Using Quantum ESPRESSO 7.5 with PBEsol, the shear modulus and effective hole mass were calculated for 19 crystals that contain yttrium. The table shows the results.

| crystal | structure | shear modulus (GPa) | hole mass (mₑ) |
|---|---|---|---|
| YGa2InN4 | P-42m | 50.65 | 1.62 |
| YScN2 | P3m1 | 50.80 | 0.44 |
| Y3Sc2InN6 | P-3m1 | 117.43 | 0.55 |
| KY2AgO4 | C2/m | 29.78 | 1.80 |
| Y2GaN3 | I4/mmm | 106.81 | 0.36 |
| YNbO4 | P2/c | 69.78 | 1.73 |
| YAlN2 | P-4m2 | 37.80 | 1.16 |
| Y2ScInN4 | C2/m | 107.85 | 0.58 |
| YSc2AlN4 | Cm | 122.24 | 0.48 |
| YGaN2 | R-3m | 46.84 | 0.67 |
| KYMgN2 | P-4m2 | 17.85 | 2.43 |
| K3La2YTe6 | C2/m | 16.33 | 0.41 |
| Na2YSe2F | Cmmm | 24.82 | 0.81 |
| BaYSe2F | P4/mmm | 33.04 | 0.42 |
| YScInN3 | P3m1 | 103.55 | 0.58 |
| Na3CaYTe4 | P-43m | 6.06 | 0.87 |
| YAl2InO6 | P-3m1 | 87.87 | 1.66 |
| YGaO3 | R3c | 69.22 | 2.41 |
| YNbO4 | Cmmm | 77.11 | 2.25 |

For the shear modulus, the extremes are YSc2AlN4 at 122.24 GPa and Na3CaYTe4 at 6.06 GPa. Comparing the shear modulus with the effective hole mass does not reveal any clear pattern here.